### Computed net spin moments per atom of crystals of three elements

Calculations with HSE06 in the unnamed plane-wave code were carried out for 6 crystals of three elements. The table lists the resulting net spin moments per atom. The structures were not relaxed in these runs. They had been relaxed earlier with r2SCAN+rVV10. The mean atomic mass was not a result of the calculations. It followed from the chemical formula.

| crystal | structure | net moment per atom (μB) | mean atomic mass (u) |
|---|---|---|---|
| Ga2Fe2O5 | P-3m1 | 0.90 | 36.79 |
| Ga2Fe2S5 | P-3m1 | 0.89 | 45.72 |
| MnSb2F12 | P-1 | 0.33 | 35.10 |
| VSnSe4 | C2/m | 0.24 | 80.92 |
| MnGeTe3 | R-3 | 0.80 | 102.07 |
| MnSnSe4 | C2/m | 0.50 | 81.59 |

The net spin moment per atom and the mean atomic mass appeared unrelated for this set. The net spin moment per atom was largest for Ga2Fe2O5 (0.90 μB) and smallest for VSnSe4 (0.24 μB).